**Calculated band gaps of crystals of space group P-6m2 that contain oxygen**

The table lists the band gaps of 13 crystals of space group P-6m2 that contain oxygen, calculated with LDA in CP2K 2026.2. The structures used here are those relaxed with r2SCAN. The column of mean atomic mass is derived from the formula and is not a result of the calculations.

```
crystal    band gap (eV)  mean atomic mass (u)
RbHgCO3F             0.0                    52
In2CdGeO6            0.0                    51
ZnIn2SnO6            0.0                    51
In2CuSnO6            0.0                    51
MgIn2SnO6            0.0                    47
KHgCO3F              0.0                    46
Sc2AlBiO6            1.8                    42
RbCdCO3F             1.4                    40
KCdCO3F              1.6                    33
RbZnCO3F             0.8                    33
RbCaCO3F             4.1                    29
Mg2ZnO3              1.7                    27
KZnCO3F              1.1                    26
```

The values RbZnCO3F 0.8 eV, RbCdCO3F 1.4 eV, RbHgCO3F 0.0 eV show no steady trend in the band gap down the group. In most cases, a crystal whose mean atomic mass is higher has a smaller band gap. Compare Sc2AlBiO6 with KZnCO3F: the mean atomic mass is 42 u and 26 u, so Sc2AlBiO6 has the higher mean atomic mass. The band gap of Sc2AlBiO6 (1.8 eV) is nevertheless larger than that of KZnCO3F (1.1 eV). Mean band gap: 0.0 eV for the 4 crystals that contain indium, 1.4 eV for the rest.